Films with (001) faces: mean nearest-neighbour distance and surface energy

For 9 films with (001) faces, the table gives the mean nearest-neighbour distance and surface energy as calculated in UPET at the PET-OMat-S level.

```
crystal       crystal structure    film  mean nearest-neighbour distance (Å)  surface energy (J/m²)
NaTl(001)                 Fd-3m  13.4 Å                               3.3078                   0.32
SrS(001)              rock salt  17.9 Å                               3.0054                   0.38
Al(001)                     fcc   4.0 Å                               2.8533                   0.96
Ag2Te(001)               P2_1/c   7.7 Å                               2.7547                   0.06
ZrAs2(001)                 Pnma   4.5 Å                               2.6373                   0.93
OsSbSe(001)              P2_1/c  11.8 Å                               2.4913                   1.09
CoNi4(001)                 C2/m  15.7 Å                               2.4407                   2.43
Ru2SiGe(001)               P2_1   9.7 Å                               2.4066                   2.02
GaInO3(001)                C2/m  17.7 Å                               1.9188                   1.30
```

The mean nearest-neighbour distance and the surface energy tend to move in opposite directions: a larger mean nearest-neighbour distance usually comes with a lower surface energy. The tendency does not hold for SrS(001) and Ag2Te(001). Although SrS(001) has a larger mean nearest-neighbour distance (3.0054 Å against 2.7547 Å), its surface energy of 0.38 J/m² is higher than the 0.06 J/m² of Ag2Te(001).